We calculated the surface energy, work function and mean nearest-neighbour distance of 14 films with (001) faces that contain cobalt with PBE in VASP 6.6.1, and the table collects the results.

```
crystal	crystal structure	film	surface energy (J/m²)	work function (eV)	mean nearest-neighbour distance (Å)
FeCoNi(001)	P2/m	12.2 Å	2.3	4.971	2.44
Al2CoNi(001)	Cmcm	6.1 Å	1.7	4.802	2.45
Fe2CoRh(001)	Cmcm	4.1 Å	2.0	4.676	2.41
CoPdAs(001)	Pnma	10.4 Å	1.3	4.643	2.39
CoIrSi2(001)	P2_1	13.9 Å	1.5	4.610	2.36
CoSb2(001)	P2_1/c	8.8 Å	0.8	4.576	2.47
GaCo2As(001)	P2_1	9.4 Å	1.1	4.494	2.35
Co3Cu2(001)	Immm	6.3 Å	1.7	4.454	2.46
Co(001)	Fd-3m	6.0 Å	2.4	4.300	2.31
MnFe2Co2(001)	C2/m	9.1 Å	2.5	4.264	2.40
AlCo(001)	P2_13	4.6 Å	1.9	4.158	2.36
AlCo2Bi(001)	P2_1	5.0 Å	0.7	4.054	2.42
TiCoSi(001)	Pnma	6.9 Å	2.7	3.830	2.36
LiCoAs(001)	P4/nmm	12.3 Å	0.4	2.895	2.46
```

The work function and the mean nearest-neighbour distance vary here without a clear connection. FeCoNi(001) has the largest work function in the table, 4.971 eV, and LiCoAs(001) the smallest, 2.895 eV.